This table covers 11 crystals that contain bismuth. It gives their density and mean nearest-neighbour distance, calculated with WC. The program was SIESTA 5.4.2. Mean atomic mass comes from the chemical formula alone, not from the calculations.

| crystal | mean atomic mass (u) | density (g/cm³) | mean nearest-neighbour distance (Å) |
|---|---|---|---|
| TiFeRuBiO6 (R3) | 50.98 | 7.368 | 2.0138 |
| ScBiO3 (R3c) | 60.39 | 7.403 | 2.1224 |
| KBiO3 (cubic perovskite) | 59.21 | 6.236 | 2.3216 |
| Ba2BiSbCl2O4 (Amm2) | 74.03 | 5.824 | 2.4633 |
| BiF3 (Fm-3m) | 66.49 | 9.472 | 2.4740 |
| InCu4Bi (F-43m) | 96.33 | 10.214 | 2.6913 |
| AuBi3 (P4/mmm) | 205.98 | 11.195 | 2.8942 |
| CaMn2Bi2 (P-3m1) | 113.58 | 6.899 | 2.9022 |
| LiGa3Tl3Bi (P4mm) | 129.78 | 8.978 | 2.9662 |
| GaInBi2 (R-3m) | 150.63 | 8.883 | 3.0035 |
| Cs4NiPdBi4 (C2/m) | 153.27 | 6.665 | 3.0116 |

There is a positive tendency. Where the mean atomic mass is higher, the mean nearest-neighbour distance is mostly larger too. An exception: AuBi3 has a higher mean atomic mass than LiGa3Tl3Bi (205.98 u against 129.78 u). Its mean nearest-neighbour distance is smaller all the same (2.8942 Å against 2.9662 Å). The largest mean nearest-neighbour distance belongs to Cs4NiPdBi4, at 3.0116 Å. The smallest mean nearest-neighbour distance belongs to TiFeRuBiO6, at 2.0138 Å.